What follows is a table of 14 crystals that contain titanium. The mean nearest-neighbour distance, formation energy and density in it were calculated at the LDA level with GPAW.

| crystal | mean nearest-neighbour distance (Å) | formation energy (eV/atom) | density (g/cm³) |
|---|---|---|---|
| TiNbB4 (P6/mmm) | 1.960 | -0.9863 | 5.97 |
| TiTaSi2 (Pmmm) | 2.562 | -0.4550 | 8.15 |
| ZrTiSi3Ge (C2) | 2.590 | -0.6008 | 5.41 |
| Ba2TiSnO6 (Fm-3m) | 2.144 | -3.0394 | 6.91 |
| TiGe3O8 (Imm2) | 1.799 | -2.1518 | 5.03 |
| TiVPb2O6 (P4/mmm) | 2.073 | -2.3912 | 8.87 |
| Zr2TiC3 (I4/mmm) | 2.199 | -0.8740 | 6.36 |
| TiAgRhRu (F-43m) | 2.647 | -0.0773 | 10.46 |
| ZrTiPb2O6 (P4/mmm) | 2.120 | -2.6657 | 8.44 |
| ZrTi3Si4 (Pmm2) | 2.583 | -0.5986 | 4.85 |
| TiSiSe (P4/nmm) | 2.552 | -0.9802 | 5.58 |
| TiInCu2 (Heusler) | 2.637 | -0.1844 | 8.53 |
| TiFe8Mo3 (P3m1) | 2.385 | -0.2064 | 9.51 |
| YTiGe (P4/nmm) | 2.768 | -0.7734 | 5.88 |

- The highest formation energy in the table belongs to TiAgRhRu (-0.0773 eV/atom). The lowest belongs to Ba2TiSnO6 (-3.0394 eV/atom).
- Formation energy and mean nearest-neighbour distance broadly move in the same direction in this set: a higher formation energy tends to come with a larger mean nearest-neighbour distance.
- Compare TiFe8Mo3 with YTiGe. Although TiFe8Mo3 has the higher formation energy, -0.2064 eV/atom against -0.7734 eV/atom, its mean nearest-neighbour distance of 2.385 Å is smaller than that of YTiGe, 2.768 Å.
- The formation energy hardly separates TiNbB4 (-0.9863 eV/atom) from TiSiSe (-0.9802 eV/atom), but the mean nearest-neighbour distance does: 1.960 Å for the first and 2.552 Å for the second.